### Crystals that contain ruthenium: elastic constant C11 and Poisson's ratio

For 14 crystals that contain ruthenium, the elastic constant C11 and Poisson's ratio given here were calculated with r2SCAN, using the unnamed code.

| crystal | structure | C11 (GPa) | Poisson's ratio |
|---|---|---|---|
| Al6Ni3PtRu2 | P4/mmm | 281 | 0.28 |
| ThRu3B2 | P6/mmm | 421 | 0.30 |
| ThRu2 | cubic Laves | 189 | 0.48 |
| CuAgIrRu | P3m1 | 404 | 0.32 |
| NbRuSi | half-Heusler | 250 | 0.37 |
| HfNiRuSi2 | I-4m2 | 305 | 0.29 |
| Al2NiRu | P4/mmm | 315 | 0.25 |
| TaAlCoRu | P4mm | 343 | 0.30 |
| AlCuRu2 | I-4m2 | 278 | 0.36 |
| PtRhRu2 | I4/mmm | 505 | 0.25 |
| VRuGe2 | Heusler | 261 | 0.46 |
| Al4Co2RhRu | I4/mmm | 388 | 0.23 |
| TiAlIrRu | P4mm | 360 | 0.29 |
| TaAl2Ru3 | P4/mmm | 442 | 0.27 |

The elastic constant C11 and the Poisson's ratio tend to move in opposite directions: a higher elastic constant C11 usually comes with a lower Poisson's ratio. ThRu3B2 goes against this trend. Its elastic constant C11 is higher than that of Al2NiRu, 421 GPa against 315 GPa. Yet its Poisson's ratio is higher, 0.30 against 0.25. The elastic constant C11 is highest for PtRhRu2 and lowest for ThRu2, with values of 505 GPa and 189 GPa.